### Elastic constant C44, c-axis product of resistivity and mean free path, formation energy and basal-plane Drude plasma energy of crystals of space group P4/mmm that contain molybdenum

The table below lists the elastic constant C44, c-axis product of resistivity and mean free path, formation energy and basal-plane Drude plasma energy of 6 crystals of space group P4/mmm that contain molybdenum, calculated with PBEsol in Quantum ESPRESSO.

```
crystal  C44 (GPa)  c-axis product of resistivity and mean free path (×10⁻¹⁶ Ω m²)  formation energy (eV/atom)  basal-plane Drude plasma energy (eV)
TaMo3       100.23                                                           7.106                     -0.1254                                   7.8
NiMo        158.27                                                           7.117                      0.0014                                   7.4
NbMo3        90.92                                                           7.604                     -0.0860                                   7.8
TiMo3        63.66                                                           5.944                     -0.1152                                   7.6
TaW2Mo      115.52                                                           9.669                     -0.0817                                   7.0
AgMo3       102.59                                                          14.666                      0.4203                                   5.6
```

Among the entries, AgMo3 has the highest formation energy, at 0.4203 eV/atom, and TaMo3 has the lowest formation energy, at -0.1254 eV/atom. In general, the formation energy is lower where the basal-plane Drude plasma energy is higher. The trend does not hold for all pairs. The basal-plane Drude plasma energy of NiMo is higher than that of TaW2Mo (7.4 eV against 7.0 eV), but its formation energy is higher (0.0014 eV/atom against -0.0817 eV/atom).